## Comparing minimum direct gaps across crystals that contain selenium

Below are 9 crystals that contain selenium. Their minimum direct gaps come from calculations with PBE0, run in the unnamed code. Before these calculations, each structure had been relaxed with PBEsol. Unlike the other columns, the mean atomic mass was not computed. It is simply read off from the formula.

| crystal | structure | mean atomic mass (u) | minimum direct gap (eV) |
|---|---|---|---|
| Mg2SeS | R-3m | 39.91 | 4.47 |
| NaLiCu2Se2 | Immm | 52.49 | 2.59 |
| Zn5TeSe4 | I-4m2 | 77.04 | 2.82 |
| GaInCu2Se4 | I-4 | 78.44 | 1.69 |
| Cd5TeSe4 | I-4m2 | 100.55 | 2.01 |
| Bi2SeO2 | I4/mmm | 105.79 | 2.91 |
| Pb2SeS | R-3m | 131.36 | 1.16 |
| Pb6TeSe5 | P-6m2 | 147.14 | 1.73 |
| Pb5Te2Se2S | R3m | 148.12 | 1.40 |

On the whole, a higher mean atomic mass goes with a smaller minimum direct gap in this table. A few crystals may not follow this. Not every pair fits. Compare Bi2SeO2 (mean atomic mass 105.79 u, minimum direct gap 2.91 eV) with NaLiCu2Se2 (mean atomic mass 52.49 u, minimum direct gap 2.59 eV). The mean atomic mass is higher for Bi2SeO2, and yet the minimum direct gap is larger. Of all the crystals here, Mg2SeS has the largest minimum direct gap, with 4.47 eV. The smallest minimum direct gap is found for Pb2SeS, with 1.16 eV. Averaged over the 3 crystals that contain lead, the minimum direct gap is 1.43 eV. Averaged over all other crystals, it is 2.75 eV.